Crystals that contain sulfur: Poisson's ratio, elastic constant C44 and density

Take 12 crystals that contain sulfur. Their Poisson's ratio, elastic constant C44 and density, as listed below, were obtained from LDA calculations in CP2K 2026.2.

```
crystal            Poisson's ratio  C44 (GPa)  density (g/cm³)
CdHgS2 (P-4m2)                0.38      25.28              6.4
Zn2Hg2SeS3 (P3m1)             0.35      19.85              6.6
Ga2CdS4 (spinel)              0.35      50.85              4.6
Na3SbS4 (I-43m)               0.33       8.52              3.1
Na3AsS4 (I-43m)               0.33       8.91              2.8
Na3PS4 (I-43m)                0.30      11.64              2.4
TlBiS2 (P6_3/mmc)             0.30      29.39              7.8
Al2S3 (P-3m1)                 0.27       7.26              2.8
Pb6SeS5 (P-3m1)               0.26      56.18              8.2
Sn6SeS5 (P-3m1)               0.26      56.21              5.6
Al4TeSeS2 (P3m1)              0.25       9.67              3.3
Sb2S3 (R-3m)                  0.23      36.28              5.0
```

Sn6SeS5 has the highest elastic constant C44 here, 56.21 GPa. Al2S3 has the lowest, 7.26 GPa. The elastic constant C44 and the density tend to move together. A higher elastic constant C44 usually comes with a higher density. There can be exceptions. Ga2CdS4 and Zn2Hg2SeS3 break the pattern. The elastic constant C44 of Ga2CdS4 is higher: 50.85 GPa against 19.85 GPa. But its density is lower: 4.6 g/cm³ against 6.6 g/cm³. Compare Pb6SeS5 and Sn6SeS5. Their elastic constant C44 is nearly the same, 56.18 GPa and 56.21 GPa. Their density is clearly different, 8.2 g/cm³ and 5.6 g/cm³.